### Computed density of states near the Fermi level, volume per atom and formation energy of crystals of space group C2/m

In this experiment 13 crystals of space group C2/m were calculated with PBEsol in VASP, and their density of states near the Fermi level, volume per atom and formation energy are set out below. Mean atomic masses were obtained from the formulae rather than computed.

```
crystal,DOS within 0.2 eV of the Fermi level (states/eV per atom),volume per atom (Å³),mean atomic mass (u),formation energy (eV/atom)
Zn2Cu5,0.267,11.94,64.1,-0.051
Ta2Nb2CN3,0.307,10.55,75.2,-1.160
Zr2NbWC4,0.328,11.53,63.4,-0.654
Ta3NbC4,0.334,10.98,85.5,-0.666
Al6In,0.396,17.64,39.5,0.070
NaLiTi2O4,0.441,9.71,23.7,-2.625
Ta2V2CN3,0.442,9.60,64.7,-1.074
NbW2Mo3,0.463,15.78,124.7,-0.057
ZrNbRe2,0.555,16.42,139.1,-0.109
SrCaCo4As4,0.621,16.50,66.3,-0.640
FePt3,1.075,14.33,160.3,-0.121
Co2NiPt3,1.094,13.04,127.0,-0.032
AlCo2Ni,1.299,10.97,50.9,-0.211
```

The largest volume per atom belongs to Al6In (17.64 Å³) and the smallest to Ta2V2CN3 (9.60 Å³). Sorting the table by volume per atom shows the formation energy increasing for the most part. SrCaCo4As4 and Zn2Cu5 do not fit the pattern. With 16.50 Å³, SrCaCo4As4 has a larger volume per atom than Zn2Cu5 with 11.94 Å³, yet the formation energy of SrCaCo4As4 (−0.640 eV/atom) is lower than that of Zn2Cu5 (−0.051 eV/atom). The same holds for ZrNbRe2 relative to Co2NiPt3. Its volume per atom is larger (16.42 Å³ against 13.04 Å³), while its formation energy is lower (−0.109 eV/atom against −0.032 eV/atom). Similar values of volume per atom need not imply similar values of formation energy: NaLiTi2O4 and Ta2V2CN3 have 9.71 Å³ and 9.60 Å³, but −2.625 eV/atom and −1.074 eV/atom. Dividing the table by whether the crystals contain tantalum gives a mean volume per atom of 10.38 Å³ for the 3 that do and 13.79 Å³ for those that do not.